# Crystals that contain germanium and their calculated effective electron mass, minimum direct gap and mean nearest-neighbour distance

This table reports calculated effective electron mass, minimum direct gap and mean nearest-neighbour distance for 8 crystals that contain germanium. The calculations used PBEsol in VASP.

| crystal | structure | electron mass (mₑ) | minimum direct gap (eV) | mean nearest-neighbour distance (Å) |
|---|---|---|---|---|
| SiGePbN4 | I2_12_12_1 | 0.2 | 0.61 | 1.819 |
| Si9Ge | Cm | 0.3 | 0.82 | 2.356 |
| SiGeSn2O8 | Pm | 0.2 | 1.48 | 1.901 |
| ZnGeO3 | R3c | 0.2 | 1.66 | 1.900 |
| MgIn2GeO6 | R3 | 0.2 | 2.05 | 1.972 |
| ZrSi3Ge2N8 | Pm | 0.5 | 2.42 | 1.778 |
| Si3Ge3N8 | P31c | 0.4 | 3.61 | 1.764 |
| Si3GeO8 | Fmm2 | 0.6 | 4.80 | 1.620 |

Crystals with a larger minimum direct gap tend to have a smaller mean nearest-neighbour distance. Comparing MgIn2GeO6 with SiGePbN4 gives a counterexample. The minimum direct gap of MgIn2GeO6 (2.05 eV) exceeds that of SiGePbN4 (0.61 eV), while the mean nearest-neighbour distance of MgIn2GeO6 (1.972 Å) is larger than that of SiGePbN4 (1.819 Å). The smallest mean nearest-neighbour distance in the table is that of Si3GeO8 (1.620 Å), and the largest mean nearest-neighbour distance is that of Si9Ge (2.356 Å). These calculations do not settle whether all the crystals considered can be made, and several exist only on paper.